Calculated surface energy and work function of films with (001) faces

The table below gives the surface energy and work function of 6 films with (001) faces, all calculated with PBE in CP2K.

| crystal | crystal structure | film | surface energy (J/m²) | work function (eV) |
|---|---|---|---|---|
| CoWP(001) | Pnma | 6.7 Å | 2.5 | 4.269 |
| RuSi(001) | P2_13 | 7.1 Å | 2.2 | 4.853 |
| PtGe(001) | Pnma | 12.3 Å | 1.1 | 4.598 |
| Sr2FeO4(001) | I4/mmm | 12.4 Å | 0.5 | 2.467 |
| Sn(001) | I4_1/amd | 4.0 Å | 0.4 | 4.430 |
| CdNiSb4(001) | P2_1/c | 6.6 Å | 0.3 | 4.630 |

The values give no sign of a systematic link between the work function and the surface energy. At one end of the range stands CoWP(001), with a surface energy of 2.5 J/m². At the other stands CdNiSb4(001), with 0.3 J/m².